The ionisation energy and electron affinity below were calculated for 12 sheets that contain tin with LDA, using GPAW 26.7.0. Structural relaxation used a different method, r2SCAN+D3(BJ).

| crystal | form | ionisation energy (eV) | electron affinity (eV) |
|---|---|---|---|
| BaSnF4 | 2 layers | 5.85 | 2.49 |
| Pt2SnSe4S2 | 2 layers | 5.94 | 4.76 |
| Sn2SeS3 | single layer | 6.32 | 5.33 |
| Sn2Se3S | 2 layers | 6.22 | 5.54 |
| SnSeS | 2 layers | 6.29 | 5.56 |
| GeSnSe4 | 2 layers | 5.78 | 5.73 |
| Hf2SnS6 | single layer | 6.74 | 5.77 |
| ZrSn2S6 | single layer | 6.80 | 5.95 |
| ZrSn3Se8 | 2 layers | 6.14 | 5.96 |
| ZrSn3S8 | 2 layers | 6.79 | 6.20 |
| HfSnS4 | 2 layers | 6.73 | 6.59 |
| SnF4 | 3 layers | 10.98 | 7.47 |

A higher ionisation energy tends to go with a larger electron affinity. Compare Sn2SeS3 with GeSnSe4. With 6.32 eV, Sn2SeS3 has the higher ionisation energy (against 5.78 eV), yet its electron affinity of 5.33 eV is smaller than the 5.73 eV of GeSnSe4.